## Crystals of space group Pmm2: calculated minimum direct gap, density and mean nearest-neighbour distance

Using VASP 6.6.1 with LDA, we computed the minimum direct gap, density and mean nearest-neighbour distance of 9 crystals of space group Pmm2, and the table reports the results.

| crystal | minimum direct gap (eV) | density (g/cm³) | mean nearest-neighbour distance (Å) |
|---|---|---|---|
| AlGaAsP | 1.32 | 3.991 | 2.377 |
| Al3InAs4 | 1.22 | 4.356 | 2.461 |
| Si3Ge4Sn | 0.25 | 4.524 | 2.417 |
| KLaTi2O6 | 1.99 | 5.342 | 2.073 |
| BaCaZr2O6 | 3.47 | 5.377 | 2.145 |
| Al3Ga5N8 | 2.23 | 5.410 | 1.883 |
| Ba2HfTiO6 | 2.49 | 7.453 | 2.124 |
| NbPb2BiO6 | 1.41 | 8.389 | 2.067 |
| Hf3SiO8 | 2.72 | 9.322 | 1.890 |

The mean nearest-neighbour distance and the density broadly move in opposite directions: a larger mean nearest-neighbour distance usually goes with a lower density. Compared with Al3Ga5N8, NbPb2BiO6 has a larger mean nearest-neighbour distance (2.067 Å versus 1.883 Å) but a density that is higher (8.389 g/cm³ versus 5.410 g/cm³), contrary to the general tendency. Although the mean nearest-neighbour distance of KLaTi2O6 (2.073 Å) is close to that of NbPb2BiO6 (2.067 Å), their densities differ clearly, at 5.342 g/cm³ and 8.389 g/cm³. The values of the density span a range between AlGaAsP, at 3.991 g/cm³, and Hf3SiO8, at 9.322 g/cm³. The volumes calculated with LDA usually fall slightly below the measured ones. The densities are correspondingly slightly too high.